# Band gaps of crystals of space group R3m that contain oxygen

For 9 crystals of space group R3m that contain oxygen, the table gives the band gaps as calculated with PBE. The calculations were run in Quantum ESPRESSO. Unlike the other columns, the mean atomic mass was not calculated but taken from the formula.

| crystal | mean atomic mass (u) | band gap (eV) |
|---|---|---|
| Li2MnCo3O8 | 26.69 | 0.00 |
| InAgO2 | 63.67 | 0.00 |
| CuScO2 | 35.12 | 0.00 |
| NaLiMgMn3O8 | 24.79 | 1.12 |
| ScZn3InO6 | 41.08 | 1.31 |
| Zn3Al2O6 | 31.46 | 1.63 |
| ZnAlInO4 | 38.74 | 1.79 |
| SrZrHfSnO6 | 57.20 | 3.31 |
| AlAsO3 | 29.98 | 3.81 |

The band gap does not follow the mean atomic mass in any obvious pattern here.